The volume per atom and density of 9 crystals with the antifluorite structure follow. They were calculated with VASP, using SCAN. The mean atomic mass is taken directly from the formula.

\begin{tabular}{lrrr}
\hline
crystal & mean atomic mass (u) & volume per atom (Å³) & density (g/cm³) \\
\hline
Cu2Pt & 107.4 & 15.34 & 11.6 \\
Rb2Se & 83.3 & 43.13 & 3.2 \\
K2Te & 68.6 & 45.36 & 2.5 \\
Mg2Ge & 40.4 & 21.38 & 3.1 \\
Mg2Sn & 55.8 & 25.74 & 3.6 \\
In2Ge & 100.8 & 26.13 & 6.4 \\
In2Bi & 146.2 & 34.03 & 7.1 \\
In2Sn & 116.1 & 30.32 & 6.4 \\
Na2Te & 57.9 & 31.76 & 3.0 \\
\hline
\end{tabular}

In most cases a higher mean atomic mass goes with a higher density. This is a tendency, not a law. An exception: K2Te has a higher mean atomic mass than Mg2Ge (68.6 u against 40.4 u). Its density is lower all the same (2.5 g/cm³ against 3.1 g/cm³). The atoms of K2Te are heavier on average, yet K2Te is less dense than Mg2Ge. The reason is volume. The volume per atom is 45.36 Å³ for K2Te and 21.38 Å³ for Mg2Ge. Density is mean atomic mass over volume per atom, so the larger volume decides it. Of all entries, Cu2Pt has the highest density: 11.6 g/cm³. At the other end is K2Te, with 2.5 g/cm³.